**Fermi velocity and lattice parameter a of crystals of space group Fm-3m: Calculated Values**

The table lists the Fermi velocity and lattice parameter a of 11 crystals of space group Fm-3m, calculated with LDA in Quantum ESPRESSO 7.5.

| crystal | mean Fermi velocity (×10⁵ m/s) | a (Å) |
|---|---|---|
| Li3Mg | 7.3 | 6.7122 |
| CuHg3 | 10.7 | 6.6502 |
| Li3Cd | 7.8 | 6.4189 |
| Pd3Te | 6.7 | 6.3616 |
| TaW3 | 8.0 | 6.3152 |
| Pd3Sn | 8.5 | 6.2638 |
| AlW3 | 4.9 | 6.2204 |
| Li3Zn | 7.5 | 6.1797 |
| Li3Au | 7.2 | 6.0945 |
| Cu3Sn | 12.9 | 5.9868 |
| AlNi3 | 3.3 | 5.5374 |

Of all entries, Cu3Sn reaches the highest Fermi velocity (12.9 ×10⁵ m/s) and AlNi3 the lowest (3.3 ×10⁵ m/s). The Fermi velocity and the lattice parameter a vary here without an evident connection.